## Crystals that contain tungsten and their formation energy and volume per atom

Calculations with PBE+D3(BJ) in VASP 6.6.1 provide the formation energy and volume per atom of 10 crystals that contain tungsten, which are given in the table below. Unlike the other columns, the mean atomic mass is not calculated but taken from the formula.

```
crystal,structure,mean atomic mass (u),formation energy (eV/atom),volume per atom (Å³)
WMo3S8,Imm2,60.68,-0.993,17.30
WMo3S8,P6_3/mmc,60.68,-0.994,17.31
NbWMoS6,Cm,62.78,-1.041,17.49
NbW3Se4S4,R3m,90.71,-0.814,18.58
WSeS,P3m1,98.29,-0.741,18.59
In2W2GeP,Amm2,116.82,0.079,18.98
VW2MoSe8,P-6m2,95.53,-0.620,19.68
Ti3W2MoSe12,P-62m,86.38,-0.781,20.38
TaPtW2Se8,P-6m2,114.62,-0.428,20.44
ZrWSe2S2,P3m1,82.85,-0.959,20.61
```

The formation energy is highest for In2W2GeP, at 0.079 eV/atom, and lowest for NbWMoS6, at -1.041 eV/atom. On the whole, the crystals with the higher mean atomic mass are also those with the higher formation energy. Not every pair follows this pattern. For NbWMoS6 the mean atomic mass is 62.78 u and for WMo3S8 (Imm2) it is 60.68 u, so NbWMoS6 has the higher mean atomic mass, yet the formation energy of NbWMoS6, -1.041 eV/atom, is lower than the -0.993 eV/atom of WMo3S8 (Imm2). Separating the 6 crystals that contain sulfur from the others gives mean formation energies of -0.924 eV/atom and -0.438 eV/atom, respectively.